Table of ionisation energy, band gap and electron affinity for sheets that contain platinum

This table contains 9 sheets that contain platinum. Their ionisation energy, band gap and electron affinity were not taken from experiment but calculated with LDA in Quantum ESPRESSO. Relaxed structures from PBE+D3(BJ) served as input for the calculations reported here.

\begin{tabular}{lrrrr}
\hline
crystal & form & ionisation energy (eV) & band gap (eV) & electron affinity (eV) \\
\hline
PtTe2 & parallel, Te over Te & 4.72 & 0.22 & 4.493 \\
PtS2 & 5 layers & 5.45 & 0.23 & 5.219 \\
PtSnSe2S2 & 2 layers & 5.54 & 0.41 & 5.132 \\
NiPtO4 & 2 layers & 7.60 & 0.49 & 7.109 \\
PtSnS4 & 3 layers & 6.14 & 0.76 & 5.382 \\
HfPtS4 & 2 layers & 6.30 & 0.90 & 5.408 \\
PdPtCl4 & 2 layers & 6.53 & 1.02 & 5.509 \\
PtO2 & 5 layers & 7.25 & 1.27 & 5.976 \\
PtSe2 & single layer & 5.89 & 1.28 & 4.616 \\
\hline
\end{tabular}

Crystals with a higher ionisation energy tend to have a larger electron affinity as well. One deviation is found for PtSe2 and PtS2. The ionisation energy is 5.89 eV for PtSe2 and 5.45 eV for PtS2, while the electron affinity is 4.616 eV and 5.219 eV, so the electron affinity of PtSe2 is smaller despite its higher ionisation energy. Of all entries, NiPtO4 has the highest ionisation energy, at 7.60 eV, and PtTe2 the lowest, at 4.72 eV.